**Exercise: outward shift of the neighbours and defect formation energy for a set of germanium vacancies in crystals that contain germanium**

The values in the table were not taken from experiment but calculated with MACE-MPA-0 in MACE 0.3.16: they gave the outward shift of the neighbours and defect formation energy of 12 germanium vacancies in crystals that contain germanium.

```
crystal     crystal structure                                                defect  mean outward shift of neighbours (Å)  defect formation energy (eV)
SiGeO4               P2_12_12                          Ge vacancy, cell of 23 atoms                                  0.06                         9.723
Si3Ge3N8                  P-6                          Ge vacancy, cell of 27 atoms                                  0.00                         9.250
SiGe5N8                    Pm            Ge vacancy (site 1 of 5), cell of 27 atoms                                 -0.09                         8.755
Si3Ge2SnN8                 Pm            Ge vacancy (site 1 of 2), cell of 27 atoms                                 -0.16                         7.832
SiGe                     P3m1            Ge vacancy (site 2 of 4), cell of 31 atoms                                 -0.22                         2.486
Si5Ge3                     Pm            Ge vacancy (site 5 of 6), cell of 31 atoms                                 -0.26                         2.426
Si3Ge                    P3m1            Ge vacancy (site 3 of 4), cell of 47 atoms                                 -0.60                         2.198
Si5Ge7                     Pm            Ge vacancy (site 5 of 7), cell of 23 atoms                                 -0.34                         2.165
SiGe3                    C2/m            Ge vacancy (site 6 of 6), cell of 31 atoms                                 -0.28                         2.151
SiGe5                  P6_3mc            Ge vacancy (site 2 of 5), cell of 35 atoms                                 -0.32                         2.091
Si3Ge5                  P-43m           Ge vacancy (next to 4 Ge), cell of 31 atoms                                 -0.33                         2.086
SiGe2Sn                  P3m1  Ge vacancy (next to 3 Ge and 1 Sn), cell of 31 atoms                                 -0.22                         1.769
```

- Crystals with a higher defect formation energy mostly had a larger outward shift of the neighbours as well, though the tendency was not strict.
- One exception was the Ge vacancy in Si3Ge. Its defect formation energy of 2.198 eV was higher than the 1.769 eV of the Ge vacancy in SiGe2Sn, but its outward shift of the neighbours of -0.60 Å was smaller than the -0.22 Å of the Ge vacancy in SiGe2Sn.
- The defect formation energy was highest for the Ge vacancy in SiGeO4 and lowest for the Ge vacancy in SiGe2Sn, with values of 9.723 eV and 1.769 eV.

All defects were taken as neutral. Their energies referred to atoms exchanged with the pure elements.